What follows is a table of density and volume per atom for 11 crystals of three elements, computed with MACE at the MACE-MPA-0 level. The mean atomic mass is included for reference and comes from the formula, not from the calculations.

```
crystal   structure  density (g/cm³)  mean atomic mass (u)  volume per atom (Å³)
Si3SnC4        Amm2             4.39                 31.38                  11.9
WSi3O8         Pmm2             5.98                 33.01                   9.2
V3FeSi4          R3             5.28                 40.13                  12.6
Al2BAs3        P3m1             3.91                 48.26                  20.5
ZrCdN2         R-3m             7.25                 57.91                  13.3
TaRhO4       I4_1md             8.29                 57.98                  11.6
In2FeS4      spinel             4.53                 59.10                  21.7
PdIr3Si8       Cmmm             7.95                 75.65                  15.8
MgCdTe2       P-4m2             4.55                 97.98                  35.7
GeSn6C           Pm             5.74                 99.61                  28.8
In3Ru2Pb       Fmmm             9.35                125.63                  22.3
```

Across the table, crystals with a larger volume per atom tend to have a higher mean atomic mass as well, although the trend is not strict. An example that runs the other way is V3FeSi4, whose volume per atom of 12.6 Å³ is larger than the 11.6 Å³ of TaRhO4, while its mean atomic mass, 40.13 u, is lower than the 57.98 u found for TaRhO4. Of all entries, MgCdTe2 has the largest volume per atom, at 35.7 Å³, while WSi3O8 has the smallest volume per atom, at 9.2 Å³.